## Point defects in crystals that contain cadmium: gap between filled and empty levels, maximum shift of a host atom and outward shift of the neighbours

Below you'll find gap between filled and empty levels, maximum shift of a host atom and outward shift of the neighbours for 12 point defects in crystals that contain cadmium. These are calculated values. I used the unnamed code with PBE.

| crystal | crystal structure | defect | gap between filled and empty levels (eV) | max. shift of a host atom (Å) | mean outward shift of neighbours (Å) |
|---|---|---|---|---|---|
| ZnCdO2 | Pmm2 | Cd vacancy, +1% biaxial strain in the (100) plane, cell of 31 atoms | 0.000 | 0.20 | 0.149 |
| ZnCdTe2 | R3m | Cd-on-Te antisite (next to 1 Cd and 3 Zn), cell of 28 atoms | 0.000 | 0.44 | 0.118 |
| Ga2CdSe4 | I-4 | Ga vacancy (site 1 of 2), cell of 34 atoms | 0.000 | 0.81 | −0.531 |
| Cd3Hg2SeS4 | R3m | Se-on-S antisite (site 3 of 4), cell of 30 atoms | 0.039 | 0.12 | 0.086 |
| ZnCd3Te2Se2 | P3m1 | Te-on-Se antisite (next to 3 Cd and 1 Zn), cell of 32 atoms | 0.092 | 0.12 | 0.121 |
| HgCdSe2 | R3m | Se-on-Hg antisite, cell of 28 atoms | 0.284 | 0.14 | 0.034 |
| Zn5CdO6 | P3m1 | O vacancy (site 6 of 6), cell of 35 atoms | 0.290 | 0.30 | −0.174 |
| ZnCdTeSe | R3m | Te-on-Se antisite, cell of 28 atoms | 0.705 | 0.14 | 0.133 |
| Cd5SeS4 | R3m | S vacancy (site 1 of 4), cell of 29 atoms | 0.986 | 0.58 | −0.244 |
| CdTe | wurtzite | Te vacancy, cell of 35 atoms | 0.988 | 0.77 | −0.302 |
| ZnCd2S3 | Imm2 | Cd-on-Zn antisite, cell of 30 atoms | 1.234 | 0.18 | 0.164 |
| ZnCd3Se3S | R3m | Se vacancy, cell of 31 atoms | 1.423 | 0.67 | −0.282 |

If you sort by outward shift of the neighbours, the maximum shift of a host atom mostly drops as you go. A larger outward shift of the neighbours tends to mean a smaller maximum shift of a host atom. The Cd vacancy in ZnCdO2 and the Se-on-S antisite in Cd3Hg2SeS4 go against this. The Cd vacancy in ZnCdO2 has the larger outward shift of the neighbours of the two (0.149 Å against 0.086 Å), but its maximum shift of a host atom is larger: 0.20 Å against 0.12 Å.